Here are 7 films that contain iodine. The ionisation energy and minimum direct gap in each row come from PBE calculations run in CP2K 2026.2. Before these calculations, the structures had been relaxed with PBEsol.

| crystal | crystal structure | film | ionisation energy (eV) | minimum direct gap (eV) |
|---|---|---|---|---|
| BaSrI2F2(010) | P2_1/m | 6.8 Å | 5.57 | 4.1 |
| NaI(110) | rock salt | 6.8 Å | 5.39 | 3.0 |
| PbI2(001) | rutile | 4.7 Å | 6.11 | 2.5 |
| Cs2ZrI6(111) | Fm-3m | 13.3 Å | 5.44 | 1.8 |
| ZnCdAsI(11-20) | R3m | 8.9 Å | 5.21 | 1.4 |
| Mg2AsI(11-20) | P3m1 | 8.2 Å | 4.88 | 1.3 |
| Cs3RbI2Br2(10-10) | R-3m | 4.5 Å | 2.93 | 0.5 |

Crystals with a higher ionisation energy mostly have a larger minimum direct gap too. PbI2(001) and BaSrI2F2(010) go against this. PbI2(001) has the higher ionisation energy, 6.11 eV to 5.57 eV, while its minimum direct gap of 2.5 eV is smaller than the 4.1 eV of BaSrI2F2(010).